### Films that contain platinum, calculated work function and density of states near the Fermi level

This table covers 15 films that contain platinum. Listed are work function and density of states near the Fermi level, calculated at the PBE level with VASP.

```
crystal            crystal structure                     film  work function (eV)  DOS within 0.2 eV of the Fermi level (states/eV per atom)
Al2Cu2Pt(001)                      –  13 Å, Cu at the surface                3.78                                                      0.295
Ti2NiPtSi4(010)                    –  13 Å, Ni at the surface                4.61                                                      0.576
CoNiPt2Si2(11-20)                R3m                    3.9 Å                4.66                                                      0.816
TiPtSi2(010)                  Pmc2_1                   14.0 Å                4.76                                                      0.615
TaPtWSi2Ge(100)                    –   8 Å, Pt at the surface                4.78                                                      0.668
PtSi(010)                       Pnma                    5.4 Å                4.79                                                      0.407
NiPtSiGe(100)                 Pmn2_1                    3.6 Å                4.81                                                      0.592
Hf2PtSi3(001)                      –   8 Å, Pt at the surface                4.82                                                      0.713
Ni2CuPt(100)                       –   9 Å, Cu at the surface                4.85                                                      1.320
PtTeSe(11-20)                   P3m1                    9.8 Å                4.96                                                      0.383
PtRu2(010)                      Immm                    9.6 Å                4.99                                                      1.258
FeNiPt2(110)                  P4/mmm                    7.7 Å                5.05                                                      1.327
VPt2(110)                       Immm                    8.9 Å                5.13                                                      1.198
PtRh2(001)                         –  12 Å, Pt at the surface                5.54                                                      1.601
Pt4Ir(001)                      I4/m                    3.9 Å                5.75                                                      1.552
```

In most pairs of crystals, the one with the larger work function also has the higher density of states near the Fermi level. Compare PtTeSe(11-20) and CoNiPt2Si2(11-20): PtTeSe(11-20) has the larger work function (4.96 eV, 4.66 eV), yet its density of states near the Fermi level of 0.383 states/eV per atom is lower than that of CoNiPt2Si2(11-20), 0.816 states/eV per atom. The 7 entries that contain silicon have an average density of states near the Fermi level of 0.627 states/eV per atom, compared with 1.117 states/eV per atom for all other entries.